I ran HSE06 calculations in the unnamed code for 9 crystals that contain selenium, and the table gives the resulting volume per atom and effective electron mass.

<table>
<tr><th>crystal</th><th>structure</th><th>volume per atom (Å³)</th><th>electron mass (mₑ)</th></tr>
<tr><td>Y4Cu4SeS3O4</td><td>I4mm</td><td>15.57</td><td>0.327</td></tr>
<tr><td>Zn3Be2SeS4</td><td>I-4m2</td><td>18.17</td><td>0.262</td></tr>
<tr><td>AgBSe2</td><td>I-42d</td><td>19.07</td><td>0.352</td></tr>
<tr><td>AlCu2BSe4</td><td>I-4</td><td>19.41</td><td>0.239</td></tr>
<tr><td>Cu2HgSiSeS3</td><td>Cm</td><td>20.30</td><td>0.187</td></tr>
<tr><td>Zn3Cd2SeS4</td><td>I-4m2</td><td>22.64</td><td>0.173</td></tr>
<tr><td>ZnAg2SnSe3S</td><td>Cm</td><td>25.73</td><td>0.116</td></tr>
<tr><td>ZnInAsSe</td><td>R3m</td><td>26.06</td><td>0.074</td></tr>
<tr><td>PbSe</td><td>rock salt</td><td>29.38</td><td>0.145</td></tr>
</table>

On the whole, the effective electron mass runs against the volume per atom: where the volume per atom is larger, the effective electron mass is usually smaller. Compare AgBSe2 with Y4Cu4SeS3O4. The volume per atom is 19.07 Å³ for AgBSe2 and 15.57 Å³ for Y4Cu4SeS3O4, so it is larger for AgBSe2, yet the effective electron mass of AgBSe2, 0.352 mₑ, is larger than the 0.327 mₑ of Y4Cu4SeS3O4.